Point defects in crystals that contain copper: density of states near the Fermi level and change in volume per atom

Here we compare density of states near the Fermi level and change in volume per atom for 11 point defects in crystals that contain copper. The values come from calculations with r2SCAN, run in the unnamed plane-wave code.

```
crystal     crystal structure                      defect  DOS within 0.4 eV of the Fermi level (states/eV per atom)  change in volume (%)
Cu3SbS4                 I-42m                     6.25% N                                                       0.32                −2.939
Cu3BiSe4                I-42m   W-doped, cell of 32 atoms                                                       0.48                −1.855
BeCu2GeSe4              I-42m   P-doped, cell of 32 atoms                                                       0.25                −0.967
Al4Cu15                P4/mmm                    12.5% Zn                                                       0.30                −0.139
Al3NiCuPt                 R3m  Zn-doped, cell of 24 atoms                                                       0.49                −0.134
CuSn                NiAs type  Fe-doped, cell of 32 atoms                                                       0.33                −0.029
CuRh2Si               Heusler  Ru-doped, cell of 32 atoms                                                       0.49                 0.007
AlCuPt2                P4/mmm  Zn-doped, cell of 32 atoms                                                       0.22                 0.024
Nb2Al3Cu             P6_3/mmc                      25% Pd                                                       0.34                 0.902
CoCuSi4                  R-3m  Pd-doped, cell of 24 atoms                                                       0.24                 1.171
AlCu                  WC type  Pb-doped, cell of 36 atoms                                                       0.31                 4.927
```

In this table, change in volume per atom and density of states near the Fermi level show no clear relation. Group the crystals by whether they contain aluminium. There are 5 that do, with a mean change in volume per atom of 1.116 %. The others have a mean of −0.769 %. At the top of the range is Pb-doped AlCu, with the largest change in volume per atom: 4.927 %. At the bottom is Cu3SbS4 with 6.25% N, with −2.939 %.